Computed ionisation energy, minimum direct gap and electron affinity of films with (100) faces

In the following table you will find 16 films with (100) faces together with their ionisation energy, minimum direct gap and electron affinity. All of these numbers were calculated with PBE+D3(BJ) in VASP 6.6.1. The geometries were fixed in advance by a relaxation with PBEsol, and these calculations used them as they were.

```
crystal          crystal structure                     film  ionisation energy (eV)  minimum direct gap (eV)  electron affinity (eV)
BeO(100)                  P4_2/mnm                   11.5 Å                     6.9                     5.84                   1.087
Mg2Ge3O8(100)                    –  10 Å, Mg at the surface                     5.5                     3.44                   2.295
MgGe3SnO8(100)                   –  10 Å, Sn at the surface                     6.1                     3.48                   2.671
SiO2(100)                   Pna2_1                    5.1 Å                     8.4                     5.67                   2.720
Rb2S3(100)                  Cmc2_1                    7.4 Å                     4.5                     1.73                   2.750
Rb2CdCl4(100)               I4/mmm                   13.0 Å                     6.2                     3.44                   2.982
Al4N3F3(100)                    C2                   16.2 Å                     4.8                     1.74                   3.085
MgZnGe3O8(100)                   –  10 Å, Zn at the surface                     6.8                     3.14                   3.640
SiGeN2O(100)                  P2_1                   14.4 Å                     6.8                     3.05                   3.850
Cd3Te2Se(100)                I-4m2                    6.7 Å                     5.2                     1.38                   3.867
Al3GaInAs5(100)               Imm2                    8.1 Å                     5.0                     1.26                   4.113
ZnHg2Te2Se(100)               Imm2                    6.6 Å                     5.0                     0.80                   4.189
In2PN(100)                       –    8 Å, P at the surface                     5.2                     0.94                   4.367
Al2BSbAs2(100)                Imm2                    7.8 Å                     5.2                     0.70                   4.511
LiCuS2(100)                   Pnnm                   11.7 Å                     5.9                     0.95                   5.205
SiGeO4(100)                 Pmn2_1                    8.4 Å                     6.9                     1.12                   5.740
```

On the whole, the minimum direct gap is smaller where the electron affinity is larger, though not in every case. Compare MgZnGe3O8(100) with Rb2S3(100). Although MgZnGe3O8(100) has the larger electron affinity, 3.640 eV against 2.750 eV, its minimum direct gap of 3.14 eV is larger than that of Rb2S3(100), 1.73 eV. A further exception is SiGeO4(100). Its electron affinity is larger than that of ZnHg2Te2Se(100) (5.740 eV against 4.189 eV), yet its minimum direct gap is larger (1.12 eV against 0.80 eV). In electron affinity, MgGe3SnO8(100) and SiO2(100) are nearly twins (2.671 eV and 2.720 eV). In minimum direct gap they are not, with 3.48 eV for MgGe3SnO8(100) and 5.67 eV for SiO2(100). Averaged over the 7 crystals that contain oxygen, the minimum direct gap is 3.68 eV, compared with 1.44 eV for the remaining crystals. The largest minimum direct gap in the table belongs to BeO(100), at 5.84 eV, and the smallest to Al2BSbAs2(100), at 0.70 eV.